Results for crystals that contain cobalt: maximum zone-centre phonon frequency without LO shift, minimum optical phonon frequency and mean nearest-neighbour distance

We have now completed PBEsol calculations in VASP 6.6.1 for 8 crystals that contain cobalt, and the table below gives the resulting maximum zone-centre phonon frequency without LO shift, minimum optical phonon frequency and mean nearest-neighbour distance for each of them.

| crystal | max. phonon at Γ, no LO shift (cm⁻¹) | min. optical phonon at Γ (cm⁻¹) | mean nearest-neighbour distance (Å) |
|---|---|---|---|
| CoAu3 (Cu3Au type) | 169.9 | 84.2 | 2.8027 |
| CoPd (P4/mmm) | 235.0 | 170.5 | 2.6120 |
| CoCuPdPt (Pmmm) | 238.4 | 122.7 | 2.5954 |
| ZrCo3 (Cu3Au type) | 264.8 | 130.0 | 2.6050 |
| FeCo3 (Cu3Au type) | 308.5 | 202.5 | 2.4635 |
| CoWSi (half-Heusler) | 336.5 | 251.3 | 2.3830 |
| VAlCo2 (Heusler) | 363.0 | 229.1 | 2.4611 |
| LaCo2B2 (I4/mmm) | 617.6 | 127.0 | 2.1825 |

Of all the entries, CoAu3 shows the largest mean nearest-neighbour distance, namely 2.8027 Å, and LaCo2B2 the smallest, namely 2.1825 Å. As the maximum zone-centre phonon frequency without LO shift becomes higher, the mean nearest-neighbour distance generally becomes smaller, though a few crystals may depart from this pattern. This tendency does not hold everywhere. ZrCo3 has a higher maximum zone-centre phonon frequency without LO shift than CoCuPdPt (264.8 cm⁻¹ against 238.4 cm⁻¹), yet its mean nearest-neighbour distance of 2.6050 Å is larger than the 2.5954 Å of CoCuPdPt.